Density and mean nearest-neighbour distance of crystals of space group Cmmm

The table below lists the density and mean nearest-neighbour distance of 15 crystals of space group Cmmm, calculated with PET-OMAD-S in UPET.

| crystal | density (g/cm³) | mean nearest-neighbour distance (Å) |
|---|---|---|
| TlBiBr4 | 5.2 | 2.9011 |
| BaHfInGe2 | 7.9 | 2.8061 |
| AgW | 15.1 | 2.6500 |
| Ir3RuSi8 | 8.3 | 2.4351 |
| ScZrNi4Si4 | 6.0 | 2.3772 |
| TiNi2RuSi8 | 4.8 | 2.3560 |
| AlWS4 | 5.1 | 2.3432 |
| Zr3NbC4 | 7.0 | 2.2835 |
| Zr3TaC4 | 8.6 | 2.2759 |
| Zr3NbN4 | 7.7 | 2.2481 |
| Zr3VC4 | 6.6 | 2.2268 |
| Sc7GaN8 | 4.7 | 2.2077 |
| NbWO4 | 8.3 | 1.9862 |
| Nb2O5 | 4.6 | 1.9324 |
| ReWO6 | 6.6 | 1.8789 |

Knowledge of the mean nearest-neighbour distance of a crystal in this table gives little indication of its density. Among the entries, TlBiBr4 has the largest mean nearest-neighbour distance, at 2.9011 Å, and ReWO6 has the smallest mean nearest-neighbour distance, at 1.8789 Å. Descending one group of the periodic table in the series Zr3VC4 2.2268 Å, Zr3NbC4 2.2835 Å, Zr3TaC4 2.2759 Å, the mean nearest-neighbour distance follows no uniform direction.